The table below lists the maximum shift of a host atom, maximum gap near the Fermi level and defect formation energy of 7 point defects in crystals that contain selenium, as calculated with PBE+D3(BJ) in Quantum ESPRESSO 7.5.

| crystal | crystal structure | defect | max. shift of a host atom (Å) | max. gap near the Fermi level (eV) | defect formation energy (eV) |
|---|---|---|---|---|---|
| In4Se3S | P3m1 | Se vacancy (site 2 of 3), cell of 31 atoms | 0.28 | 0.4 | 2.24 |
| Ga3InSe3S | P3m1 | In interstitial, cell of 33 atoms | 0.35 | 0.8 | 1.70 |
| Se | P3_221 | Cu interstitial, cell of 28 atoms | 0.79 | 0.3 | 1.37 |
| SnSeS | P3m1 | Se vacancy (site 1 of 4), cell of 35 atoms | 0.58 | 0.3 | 1.30 |
| Al4Se3S | P3m1 | Cu interstitial, cell of 33 atoms | 0.17 | 0.7 | 1.05 |
| Ga2In2TeSe3 | P3m1 | Te vacancy, −3% biaxial strain in the (0001) plane, cell of 31 atoms | 0.36 | 0.5 | 0.45 |
| Ga4Se3S | P3m1 | Li interstitial, cell of 33 atoms | 0.16 | 0.9 | -0.35 |

The maximum shift of a host atom and the maximum gap near the Fermi level move in opposite directions in most cases, though not in every pair of crystals. One departure concerns the In interstitial in Ga3InSe3S and the Se vacancy in In4Se3S. With a maximum shift of a host atom of 0.35 Å, the In interstitial in Ga3InSe3S exceeds the Se vacancy in In4Se3S (0.28 Å), while its maximum gap near the Fermi level, at 0.8 eV, is larger than that of the Se vacancy in In4Se3S, at 0.4 eV. The maximum shift of a host atom ranges from 0.16 Å for the Li interstitial in Ga4Se3S to 0.79 Å for the Cu interstitial in Se. These defects are neutral. In each case the energy is for atoms exchanged with the pure elements.